The lattice parameter c and minimum direct gap of crystals of space group Pmn2_1 that contain nitrogen

For 6 crystals of space group Pmn2_1 that contain nitrogen we list here the lattice parameter c and minimum direct gap, which were obtained from calculations with PBEsol, carried out in VASP. The mean atomic mass in the table is not a result of the calculations but follows directly from the chemical formula.

| crystal | mean atomic mass (u) | c (Å) | minimum direct gap (eV) |
|---|---|---|---|
| ScBN2 | 20.95 | 4.3841 | 0.716 |
| GaAl3N4 | 25.84 | 5.0400 | 3.336 |
| Al3InN4 | 31.47 | 5.1871 | 2.041 |
| Ga3InN4 | 47.50 | 5.3166 | 1.003 |
| GaInN2 | 53.14 | 5.4089 | 0.418 |
| Zn3WN4 | 54.50 | 5.3061 | 2.746 |

The largest lattice parameter c in the table belongs to GaInN2 and the smallest to ScBN2, the two values being 5.4089 Å and 4.3841 Å. The lattice parameter c and the mean atomic mass tend to go together: where the lattice parameter c is larger, the mean atomic mass is mostly higher as well. Compare Ga3InN4 and Zn3WN4. Although the lattice parameter c of Ga3InN4 is larger (5.3166 Å against 5.3061 Å), its mean atomic mass (47.50 u) is lower than the 54.50 u of Zn3WN4.